Calculated band gap and volume per atom for crystals that contain sulfur

Below are the band gap and volume per atom of 7 crystals that contain sulfur, all calculated with AM05 using VASP.

```
crystal      structure  band gap (eV)  volume per atom (Å³)
AgHgSCl           Pmma           1.32                  25.6
MgCdS2              Cm           2.11                  23.9
Zn2SeS            P3m1           1.55                  21.0
ZrHf3S8          P-42m           0.78                  19.7
CoPd3Te2SeS       P3m1           0.00                  18.0
NaLiSc2S4       P4/mmm           0.00                  17.9
MnS2              Pnnm           0.00                  13.4
```

The largest volume per atom in the table belongs to AgHgSCl (25.6 Å³), the smallest to MnS2 (13.4 Å³). The volume per atom and the band gap tend to move together in this set: crystals with a larger volume per atom usually have a larger band gap. The tendency does not hold for AgHgSCl and MgCdS2. With 25.6 Å³ against 23.9 Å³, AgHgSCl has the larger volume per atom, but its band gap, 1.32 eV, is smaller than that of MgCdS2, 2.11 eV.